## Density and mean nearest-neighbour distance of crystals of space group I4/mmm, calculated

Calculated values of density and mean nearest-neighbour distance follow for 9 crystals of space group I4/mmm. Method: r2SCAN. Program: VASP 6.6.1. Unlike the other columns, mean atomic mass is not a calculated value. It is set by the formula.

```
crystal	density (g/cm³)	mean nearest-neighbour distance (Å)	mean atomic mass (u)
Sc2TeO2	5.1	2.34	50
Ti2Ag	6.6	2.83	68
Ti3Nb2N5	6.6	2.13	40
SrAg2Sn2	7.0	2.95	108
La4Ni3O8	7.0	2.14	57
Zn2CdO3	7.3	2.10	49
InNiSn	8.3	2.70	97
Al2Ir	9.6	2.62	82
ZrAu2	14.3	2.91	162
```

The mean nearest-neighbour distance ranges from 2.10 Å for Zn2CdO3 to 2.95 Å for SrAg2Sn2. In most cases, a higher mean atomic mass goes with a larger mean nearest-neighbour distance. An exception: La4Ni3O8 has a higher mean atomic mass than Sc2TeO2 (57 u, 50 u), but a smaller mean nearest-neighbour distance (2.14 Å, 2.34 Å).